For 10 crystals of two elements we calculated the maximum instantaneous d-shell moment, maximum lasting d-shell moment and quasiparticle mass enhancement with PBEsol+DMFT, using w2dynamics 1.1.5 on the bands of Quantum ESPRESSO 7.5, and the results are collected in the following table. Before these calculations, the structures were relaxed with a different method, PBEsol. The DMFT results are for the paramagnetic state at 600 K. Unlike the other columns, the mean atomic mass is not calculated here but taken from the formula.

| crystal | max. instantaneous moment of a d shell (μB) | mean atomic mass (u) | max. lasting moment of a d shell (μB) | mass enhancement |
|---|---|---|---|---|
| NbN (WC type) | 1.57 | 53 | 0.03 | 1.1 |
| VSi2 (Fddd) | 1.83 | 36 | 0.18 | 1.2 |
| TaCo2 (cubic Laves) | 1.48 | 100 | 0.23 | 1.4 |
| V8Cr (I4/mmm) | 1.96 | 51 | 0.27 | 1.3 |
| CoW (R-3m) | 1.51 | 121 | 0.35 | 1.5 |
| AlFe (CsCl type) | 1.73 | 41 | 0.57 | 1.7 |
| CoRh (Amm2) | 1.68 | 81 | 0.84 | 1.9 |
| Co7Pt (Fm-3m) | 1.67 | 76 | 0.92 | 2.3 |
| FeCo5 (P-62m) | 2.23 | 58 | 1.42 | 2.1 |
| CrRh3 (Cu3Au type) | 2.62 | 90 | 1.63 | 2.4 |

Of the crystals in the table, CrRh3 has the largest maximum lasting d-shell moment, at 1.63 μB, and NbN has the smallest maximum lasting d-shell moment, at 0.03 μB. On the whole, the maximum lasting d-shell moment goes up with the quasiparticle mass enhancement: where the quasiparticle mass enhancement is larger, the maximum lasting d-shell moment tends to be larger too. TaCo2 and V8Cr go against this. Although TaCo2 has the larger quasiparticle mass enhancement of the two, 1.4 against 1.3, its maximum lasting d-shell moment is smaller, 0.23 μB against 0.27 μB.